# The maximum zone-centre phonon frequency without LO shift, minimum direct gap, minimum optical phonon frequency and mean nearest-neighbour distance of crystals of space group P-43m

The table below lists the maximum zone-centre phonon frequency without LO shift, minimum direct gap, minimum optical phonon frequency and mean nearest-neighbour distance of 12 crystals of space group P-43m, all calculated with PBE in GPAW.

```
crystal     max. phonon at Γ, no LO shift (cm⁻¹)  minimum direct gap (eV)  min. optical phonon at Γ (cm⁻¹)  mean nearest-neighbour distance (Å)
Mg4TeSe3                                     307                     2.11                             69.4                               2.6329
Mg4Te3Se                                     283                     2.11                             57.6                               2.6999
LiAg3Cl4                                     302                     1.94                             23.8                               2.4909
Si3C5                                        884                     1.40                            376.8                               1.7458
Li4InAg3S4                                   308                     1.10                             17.4                               2.6248
Al4Sb3P                                      353                     0.98                             70.6                               2.5394
Al4SbAs3                                     376                     0.75                             83.0                               2.5228
Ag3AuCl4                                     197                     0.74                            −29.3                               2.6186
Si5Sn3                                       413                     0.66                             69.1                               2.4928
Si3Ge5                                       393                     0.56                             85.9                               2.4407
NaCaIn3P4                                    353                     0.52                             61.9                               2.6700
Cd4Te3Se                                     153                     0.50                             36.6                               2.7652
```

No crystal in the table exceeds the mean nearest-neighbour distance of Cd4Te3Se, at 2.7652 Å, and none falls below that of Si3C5, at 1.7458 Å. Look down the table and a trend appears: crystals whose maximum zone-centre phonon frequency without LO shift is higher usually have a mean nearest-neighbour distance that is smaller. NaCaIn3P4 and LiAg3Cl4 go against this trend. NaCaIn3P4 has the higher maximum zone-centre phonon frequency without LO shift (353 cm⁻¹ against 302 cm⁻¹), yet its mean nearest-neighbour distance is larger, at 2.6700 Å against 2.4909 Å. Phonon frequencies below zero in the table are really imaginary ones, listed as negative numbers for convenience. Wherever they appear, the structure as given is not stable.